**Crystals of space group P-6m2: shear modulus and density of states near the Fermi level**

Take 9 crystals of space group P-6m2. Their shear modulus and density of states near the Fermi level, as listed below, were obtained from PBE+D3(BJ) calculations in the unnamed plane-wave code.

| crystal | shear modulus (GPa) | DOS within 0.2 eV of the Fermi level (states/eV per atom) |
|---|---|---|
| TaMoS4 | 36.4 | 0.388 |
| TaMoSe4 | 34.5 | 0.425 |
| TaMoSe2S2 | 35.5 | 0.449 |
| HfTaSe4 | 31.9 | 0.524 |
| TiNbS4 | 21.3 | 0.532 |
| ZrWTe2S2 | 24.0 | 0.549 |
| NbWTe2S2 | 30.3 | 0.681 |
| ReTeS | 21.6 | 0.874 |
| NbTeSe | 15.2 | 1.073 |

- Now compare the shear modulus with the density of states near the Fermi level. Crystals whose shear modulus is higher mostly have a lower density of states near the Fermi level. This is a tendency, not a strict rule.
- Compare NbWTe2S2 with TiNbS4. The shear modulus is 30.3 GPa for NbWTe2S2 and 21.3 GPa for TiNbS4. The density of states near the Fermi level is 0.681 states/eV per atom for NbWTe2S2 and 0.532 states/eV per atom for TiNbS4. So here the trend breaks, since the density of states near the Fermi level of NbWTe2S2 is higher.
- Take TiNbS4 and ReTeS. The shear modulus barely differs, 21.3 GPa versus 21.6 GPa. The density of states near the Fermi level does differ, 0.532 states/eV per atom versus 0.874 states/eV per atom.
- Now split the table. 4 crystals contain tellurium. Their mean density of states near the Fermi level is 0.794 states/eV per atom. The others average 0.464 states/eV per atom.
- In the table, NbTeSe has the highest density of states near the Fermi level. That value is 1.073 states/eV per atom. At the other end sits TaMoS4, with 0.388 states/eV per atom.